### Defect formation energy and density of states near the Fermi level calculated for point defects in crystals that contain calcium

Using VASP 6.6.1 with PBEsol, we computed the defect formation energy and density of states near the Fermi level of 14 point defects in crystals that contain calcium. The results are listed in the table.

| crystal | crystal structure | defect | defect formation energy (eV) | DOS within 0.4 eV of the Fermi level (states/eV per atom) |
|---|---|---|---|---|
| CaPdPb | P-62m | Ca-on-Pd antisite (next to 6 Ca and 3 Pb), cell of 27 atoms | 1.8 | 0.5 |
| CaNi4Si2Pb | P-6m2 | Si-on-Pb antisite, cell of 32 atoms | -0.4 | 0.6 |
| CaLi2 | cubic Laves | Ca vacancy, cell of 23 atoms | 0.9 | 0.7 |
| CaZrCo4Si4 | C2/m | Co vacancy (site 1 of 2), cell of 29 atoms | 1.9 | 0.6 |
| CaLi4MgSi2 | R3m | Li vacancy (next to 4 Li, 3 Mg and 3 Si), cell of 31 atoms | 0.5 | 0.2 |
| BaCaSb4 | Pm | Ca-on-Sb antisite (site 1 of 4), cell of 24 atoms | -0.1 | 0.3 |
| CaAg | Cmcm | Ag vacancy, cell of 23 atoms | 0.8 | 0.6 |
| Ca3Zr3Sn2C2 | P-4m2 | Sn-on-Zr antisite (site 2 of 2), cell of 30 atoms | 1.7 | 0.4 |
| Ca4In2N | I4_1/amd | C interstitial, cell of 29 atoms | 2.2 | 0.4 |
| CaSi2 | R-3m | Si vacancy, −1.2% biaxial strain in the (0001) plane, cell of 47 atoms | 2.5 | 0.3 |
| CaHfAg2Sn4 | P4/mmm | Ca-on-Sn antisite, cell of 32 atoms | -0.3 | 0.4 |
| CaCd3 | Cu3Au type | Ca interstitial, cell of 33 atoms | -0.5 | 0.5 |
| CaMg14Nb | P-6m2 | Ca interstitial, cell of 49 atoms | 1.2 | 0.6 |
| CaMg14Mn | Amm2 | Mg vacancy (site 6 of 7), cell of 31 atoms | 0.7 | 0.5 |

No clear relation between density of states near the Fermi level and defect formation energy could be seen in this table. The Si vacancy in CaSi2 came out with the highest defect formation energy, 2.5 eV, and the Ca interstitial in CaCd3 with the lowest defect formation energy, -0.5 eV. The defects had no charge, and the energies assumed that atoms were exchanged with the pure elements.